## Sheets that contain tellurium: calculated ionisation energy, effective electron mass, band gap and electron affinity

Below are 6 sheets that contain tellurium with their ionisation energy, effective electron mass, band gap and electron affinity, as calculated using VASP with r2SCAN. Before these calculations, all structures were relaxed using PBE+D3(BJ).

| crystal | form | ionisation energy (eV) | electron mass (mₑ) | band gap (eV) | electron affinity (eV) |
|---|---|---|---|---|---|
| TeO2 | 2 layers | 6.128 | 0.71 | 2.66 | 3.47 |
| Sb2Te3 | single layer | 4.989 | 0.11 | 0.96 | 4.03 |
| Bi2Sb4Te6Se3 | 2 layers | 4.969 | 0.10 | 0.63 | 4.34 |
| CrGeTe3 | single layer | 5.020 | 0.53 | 0.51 | 4.51 |
| BiSb3Te2Se4 | 2 layers | 5.341 | 0.11 | 0.70 | 4.64 |
| CdMoTeO6 | single layer | 8.392 | 1.09 | 3.55 | 4.85 |

Where ionisation energy is higher, effective electron mass is usually larger too. Against the tendency, BiSb3Te2Se4 shows a higher ionisation energy than CrGeTe3 (5.341 eV vs. 5.020 eV), while its effective electron mass is smaller (0.11 mₑ vs. 0.53 mₑ). Splitting the table, the 3 crystals that contain antimony average 0.11 mₑ in effective electron mass, while the remaining ones average 0.78 mₑ. For Bi2Sb4Te6Se3 and CrGeTe3, ionisation energy is almost identical at 4.969 eV and 5.020 eV, whereas effective electron mass differs clearly, at 0.10 mₑ and 0.53 mₑ. Of all entries, CdMoTeO6 has the largest effective electron mass at 1.09 mₑ, while Bi2Sb4Te6Se3 has the smallest at 0.10 mₑ.